Calculations with SevenNet-l3i5, performed in SevenNet, provide the Debye temperature, shear modulus and Poisson's ratio of the 12 crystals that contain titanium gathered in the following table. The mean atomic mass simply reflects the formula of each crystal and is not a calculated result.

```
crystal                    elastic Debye temperature (K)  shear modulus (GPa)  mean atomic mass (u)  Poisson's ratio
TiTaRu2 (P4/mmm)                                     274                47.60                   108           0.4131
ZrHf6TiN8 (Cm)                                       486               129.74                    83           0.2956
Hf4Ti4C5 (C2/m)                                      414                79.53                    74           0.2932
Ti2NbCo8W (Pmm2)                                     394                70.12                    70           0.3472
TiMoSi2 (Pmn2_1)                                     454                62.94                    50           0.3351
Ba3Ti2NbO9 (P-3m1)                                   509                81.62                    50           0.2619
TiCd2SnO6 (R3)                                       357                38.99                    49           0.3682
Ce2TiO6 (P-3m1)                                      476                69.17                    47           0.3323
BaTiO3 (cubic perovskite)                            572                98.52                    47           0.2471
TiNbO4 (Imm2)                                        334                20.98                    34           0.4043
TiSiN2O (P2_1)                                       541                43.03                    24           0.3290
Mg4TiSiO8 (P3m1)                                     581                48.73                    22           0.2982
```

A higher shear modulus generally goes along with a lower Poisson's ratio in this set. Not every pair follows this pattern. Although Ti2NbCo8W has a higher shear modulus than TiSiN2O, 70.12 GPa versus 43.03 GPa, its Poisson's ratio of 0.3472 is higher than that of TiSiN2O, which is 0.3290. In terms of shear modulus, the table spans from TiNbO4, at 20.98 GPa, up to ZrHf6TiN8, at 129.74 GPa.